Films that contain silicon: electron affinity, minimum direct gap and ionisation energy

With VASP 6.6.1, the electron affinity, minimum direct gap and ionisation energy were computed at the PBE+D3(BJ) level for 6 films that contain silicon, which are collected in the following table. The geometries are those obtained from an earlier relaxation with LDA.

```
crystal	crystal structure	film	electron affinity (eV)	minimum direct gap (eV)	ionisation energy (eV)
SiGe3(10-10)	P6_3mc	13.6 Å, H-capped	3.663	0.679	4.32
SiGe2C(11-20)	R3m	3.5 Å	4.131	0.972	4.84
SiGeSn2(11-20)	R3m	8.4 Å, H-capped	3.677	0.978	4.48
Si2GeN4(010)	P2_1/m	5.9 Å	4.412	1.699	6.11
SiC(110)	zinc blende	6.1 Å, H-capped	2.726	2.441	5.17
MgSiO3(10-11)	R-3	7.8 Å	2.151	3.287	5.43
```

Among the listed crystals, the ionisation energy of Si2GeN4(010) is highest and that of SiGe3(10-10) is lowest, with 6.11 eV and 4.32 eV respectively. In general, a larger minimum direct gap goes with a higher ionisation energy in this table, although the relation does not hold for every pair. An exception to this tendency is SiGeSn2(11-20): its minimum direct gap is larger than that of SiGe2C(11-20) (0.978 eV against 0.972 eV), yet its ionisation energy is lower (4.48 eV against 4.84 eV).